MACE was used with MACE-MPA-0 to calculate maximum zone-centre phonon frequency without LO shift and elastic constant C11. The calculations cover 18 crystals of three elements. The table below gives the results.

| crystal | structure | max. phonon at Γ, no LO shift (cm⁻¹) | C11 (GPa) |
|---|---|---|---|
| TiAl3Co2 | P-3m1 | 312.06 | 187 |
| Ni2AuGe | Heusler | 166.38 | 150 |
| Fe2CoGe | F-43m | 239.49 | 259 |
| Ta2Co3Si4 | P-3m1 | 341.14 | 241 |
| Zr4MoN5 | R-3m | 458.16 | 376 |
| ZnPb2S3 | P-3m1 | 260.22 | 57 |
| Cu3AuO2 | R-3m | 556.88 | 97 |
| Si3SnO8 | P-4 | 1080.92 | 70 |
| La2Al8Ni | P4/mmm | 341.58 | 144 |
| Li4PbN2 | I4_1/amd | 751.42 | 117 |
| AlInIr6 | P4/mmm | 243.33 | 358 |
| Cu3BiTe4 | I-42m | 161.87 | 47 |
| InAuSe2 | P3m1 | 182.96 | 65 |
| NiAg2Sn | F-43m | 149.42 | 105 |
| FeCoPt2 | Heusler | 160.12 | 109 |
| In4CuAg | I422 | 160.33 | 73 |
| MnFe4Co3 | P4/mmm | 242.54 | 243 |
| PdSiAs | half-Heusler | 177.04 | 118 |

The maximum zone-centre phonon frequency without LO shift ranges from 149.42 cm⁻¹ for NiAg2Sn to 1080.92 cm⁻¹ for Si3SnO8. In this table, the maximum zone-centre phonon frequency without LO shift and the elastic constant C11 show no clear relation. The 3 crystals that contain silicon have a mean maximum zone-centre phonon frequency without LO shift of 533.03 cm⁻¹. The other crystals have a mean maximum zone-centre phonon frequency without LO shift of 292.45 cm⁻¹.